Point defects in crystals that contain cadmium: maximum shift of a host atom and defect formation energy

The maximum shift of a host atom and defect formation energy were calculated for 15 point defects in crystals that contain cadmium. The method is PET-OMat-S. The program is UPET.

| crystal | crystal structure | defect | max. shift of a host atom (Å) | defect formation energy (eV) |
|---|---|---|---|---|
| Cd8TeSe3S4 | Pm | S-on-Se antisite (site 3 of 3), cell of 32 atoms | 0.08 | -0.01 |
| CdS | wurtzite | Li interstitial, cell of 37 atoms | 0.14 | -0.62 |
| CdZnS2 | R3m | Zn vacancy, cell of 27 atoms | 0.16 | 4.08 |
| Cd4Se3S | P3m1 | Cd vacancy (site 3 of 4), cell of 31 atoms | 0.23 | 3.04 |
| Mg2ZnCd4HgTe8 | Imm2 | Mg vacancy (site 1 of 2), cell of 31 atoms | 0.23 | 3.12 |
| CdSe | zinc blende | Cd-on-Se antisite, cell of 32 atoms | 0.24 | 1.90 |
| CdPbTeSe | R3m | Se-on-Te antisite, +3% biaxial strain in the (0001) plane, cell of 28 atoms | 0.25 | -0.32 |
| MgZn3Cd2O6 | P3m1 | Zn interstitial, cell of 37 atoms | 0.26 | 1.70 |
| CsCdF3 | cubic perovskite | Cu interstitial, cell of 41 atoms | 0.44 | 2.81 |
| Cd2SeS | P-4m2 | S vacancy, +3% biaxial strain in the (001) plane, cell of 31 atoms | 0.73 | 2.71 |
| Zn2Cd4Se3S3 | P3m1 | Se vacancy (next to 1 Cd and 3 Zn), cell of 35 atoms | 0.84 | 3.00 |
| Cd2HgS3 | I-4m2 | Hg interstitial, +1% biaxial strain in the (001) plane, cell of 31 atoms | 0.88 | 2.19 |
| Zn3Cd4SeS6 | R3m | Cd interstitial, cell of 43 atoms | 2.26 | 2.27 |
| ZnCdSe2 | R3m | Cd interstitial, cell of 29 atoms | 2.78 | 1.99 |
| CdSnPbTe3 | P3m1 | Pb interstitial, cell of 25 atoms | 2.88 | 1.01 |

The maximum shift of a host atom varies without a clear pattern as the defect formation energy changes. The maximum shift of a host atom ranges from 0.08 Å for the S-on-Se antisite in Cd8TeSe3S4 to 2.88 Å for the Pb interstitial in CdSnPbTe3.

Defect energies here are for neutral defects. Atoms come from or go to the pure elements.